The table lists the maximum zone-centre phonon frequency without LO shift, longitudinal speed of sound and elastic constant C11 of 13 crystals of space group I4/mmm, calculated with SevenNet-0 in SevenNet.

| crystal | max. phonon at Γ, no LO shift (cm⁻¹) | longitudinal speed of sound (km/s) | C11 (GPa) |
|---|---|---|---|
| Ba3Sn2O7 | 599 | 5.3 | 192.01 |
| Mg6HgO7 | 597 | 6.8 | 272.94 |
| Mg6CdO7 | 586 | 7.7 | 266.86 |
| Mg6ZnO7 | 571 | 8.0 | 264.44 |
| Zr4HfC2N3 | 568 | 7.1 | 391.65 |
| Sc3In2N5 | 527 | 7.4 | 333.44 |
| CaZn2O3 | 523 | 6.2 | 196.49 |
| Sr2TiN2F2 | 438 | 5.6 | 210.22 |
| Sr2Ti2P2OF2 | 438 | 5.6 | 205.33 |
| Nb2Se5 | 311 | 4.5 | 85.10 |
| Co2Au | 249 | 3.8 | 223.94 |
| Na5Br4F | 209 | 3.6 | 31.62 |
| Ge3Te2Se | 120 | 4.1 | 105.27 |

Longitudinal speed of sound and elastic constant C11 tend to rise together in this table. Compare Ba3Sn2O7 with Co2Au: longitudinal speed of sound 5.3 km/s against 3.8 km/s, elastic constant C11 192.01 GPa against 223.94 GPa. The longitudinal speed of sound of Ba3Sn2O7 is higher, yet its elastic constant C11 is lower. Down the group, longitudinal speed of sound falls at each step: Mg6ZnO7 8.0 km/s, Mg6CdO7 7.7 km/s, Mg6HgO7 6.8 km/s.